### Band gaps calculated for crystals of space group I4/mcm that contain tellurium

For 7 crystals of space group I4/mcm that contain tellurium, the band gaps were calculated with r2SCAN, using VASP 6.6.1. The results are given in the table below. The structures used here come from an earlier relaxation with PBEsol. No calculation was needed for the mean atomic mass, since it follows from the formula.

| crystal | band gap (eV) | mean atomic mass (u) |
|---|---|---|
| InTe | 0.00 | 121 |
| KInTe2 | 1.28 | 102 |
| NaInTe2 | 0.92 | 98 |
| ZnPbTe2 | 0.23 | 132 |
| NaAlTe2 | 1.68 | 76 |
| NaGaTe2 | 0.38 | 87 |
| KAlTe2 | 2.06 | 80 |

The largest band gap in the table belongs to KAlTe2 (2.06 eV), and the smallest belongs to InTe (0.00 eV). The mean atomic mass and the band gap mostly move in opposite directions. A crystal with a higher mean atomic mass usually has a smaller band gap. One exception: KInTe2 has a higher mean atomic mass than NaGaTe2 (102 u against 87 u), while the band gap of KInTe2 is larger (1.28 eV against 0.38 eV). The series NaAlTe2 1.68 eV, NaGaTe2 0.38 eV, NaInTe2 0.92 eV differs only in one element, taken further down the same group each time. The band gap does not follow one direction throughout.